**Calculated band gaps for crystals of space group P6_3/mmc**

We look at 13 crystals of space group P6_3/mmc in this table. The band gaps were calculated with r2SCAN, using GPAW 26.7.0. The crystal structures were relaxed beforehand with a different method, r2SCAN+D3(BJ). Mean atomic mass comes straight from the chemical formula, not from the calculations.

```
crystal  mean atomic mass (u)  band gap (eV)
TaS2                       82           0.00
RuSe2                      86           0.00
GaTe                       99           0.54
InTe                      121           0.70
MoSe2                      85           0.96
MoS2                       53           1.00
GeC                        42           1.24
GaSe                       74           1.48
GaS                        51           1.90
BiF5                       51           2.96
SbF5                       36           5.10
AsF5                       28           5.81
PF5                        21           8.59
```

Look at PF5 8.59 eV, AsF5 5.81 eV, SbF5 5.10 eV, BiF5 2.96 eV. One element goes down the group, and the band gap drops step by step. The band gap and the mean atomic mass mostly move in opposite directions here. Where the band gap is larger, the mean atomic mass is usually lower. Take InTe and TaS2. The band gap of InTe is larger, 0.70 eV against 0.00 eV. But its mean atomic mass is higher, 121 u against 82 u. The mean band gap is 5.62 eV for the 4 crystals that contain fluorine. It is 0.87 eV for all the others.